Calculations with PET-OMat-S+D3(BJ) in UPET 0.3.1 supply the volume per atom and maximum zone-centre phonon frequency without LO shift of the 13 crystals of space group R3m gathered in the following table.

```
crystal,volume per atom (Å³),"max. phonon at Γ, no LO shift (cm⁻¹)"
GaBiTe2Se,27.99,166.89
CdHgAsBr,31.47,206.32
In2TeSe,32.10,207.73
ScSbTe2S,27.26,261.67
Cd5TeSe2S2,28.38,282.93
Ga4Se3S,23.69,319.91
MoTeSe,21.69,321.50
Al2SeS,22.86,475.53
BaTiO3,13.15,528.00
Y2GaInN4,12.75,593.97
AlIn3Sb3N,27.31,598.82
Sc2AlIn2N5,11.22,660.93
Ga3In2N5,13.18,693.60
```

Between GaBiTe2Se and Ga3In2N5 lies the full spread in maximum zone-centre phonon frequency without LO shift, from 166.89 cm⁻¹ to 693.60 cm⁻¹. Where the maximum zone-centre phonon frequency without LO shift is higher, the volume per atom is usually smaller.

One exception is AlIn3Sb3N: its maximum zone-centre phonon frequency without LO shift is higher than that of MoTeSe (598.82 cm⁻¹ against 321.50 cm⁻¹), yet its volume per atom, 27.31 Å³, is larger than that of MoTeSe, 21.69 Å³. In2TeSe and GaBiTe2Se likewise run against the tendency, since In2TeSe combines a higher maximum zone-centre phonon frequency without LO shift (207.73 cm⁻¹ versus 166.89 cm⁻¹ for GaBiTe2Se) with a volume per atom of 32.10 Å³, which is larger than the 27.99 Å³ found for GaBiTe2Se. Splitting the table, the 4 crystals that contain nitrogen average 636.83 cm⁻¹ in maximum zone-centre phonon frequency without LO shift, and the rest 307.83 cm⁻¹.